We calculated the minimum optical phonon frequency and lattice parameter c of 8 crystals of space group I-42m using PBE as implemented in GPAW. The table below collects the values.

| crystal | min. optical phonon at Γ (cm⁻¹) | c (Å) |
|---|---|---|
| Ca2GaCuSe4 | 50.0 | 12.56 |
| GaCd2CuS4 | 62.8 | 11.38 |
| Li3PSe4 | 50.9 | 10.60 |
| NiSi3P4 | 135.1 | 10.45 |
| Li3PS4 | 98.6 | 10.22 |
| KTaAg2S4 | 29.1 | 9.55 |
| KAg2PS4 | 23.2 | 8.58 |
| KNa2PS4 | 67.2 | 8.22 |

At one end of the range was NiSi3P4, with a minimum optical phonon frequency of 135.1 cm⁻¹. At the other was KAg2PS4, with 23.2 cm⁻¹. There was no obvious pattern connecting the minimum optical phonon frequency to the lattice parameter c in this set. For the 3 crystals that contain potassium, the average minimum optical phonon frequency was 39.8 cm⁻¹. The remaining crystals averaged 79.5 cm⁻¹.